The table below lists Poisson's ratio and Debye temperature for 7 crystals of space group R-3, all calculated with SevenNet-l3i5 in SevenNet.

```
crystal    Poisson's ratio  elastic Debye temperature (K)
W3SeO12             0.0592                          523.7
WSe3O12             0.1241                          624.7
TeSeO6              0.1423                          614.0
ZnIn2SiO6           0.3032                          476.1
ZnIn2GeO6           0.3044                          436.2
ZnIn2SnO6           0.3156                          398.1
Sr2LaTaO6           0.3230                          362.3
```

The highest Debye temperature in the table belongs to WSe3O12 at 624.7 K, and the lowest to Sr2LaTaO6 at 362.3 K. There is a tendency for Poisson's ratio and Debye temperature to move in opposite directions: where the Poisson's ratio is higher, the Debye temperature is usually lower. WSe3O12 goes against this: its Poisson's ratio is higher than that of W3SeO12 (0.1241 against 0.0592), yet its Debye temperature is higher, 624.7 K against 523.7 K.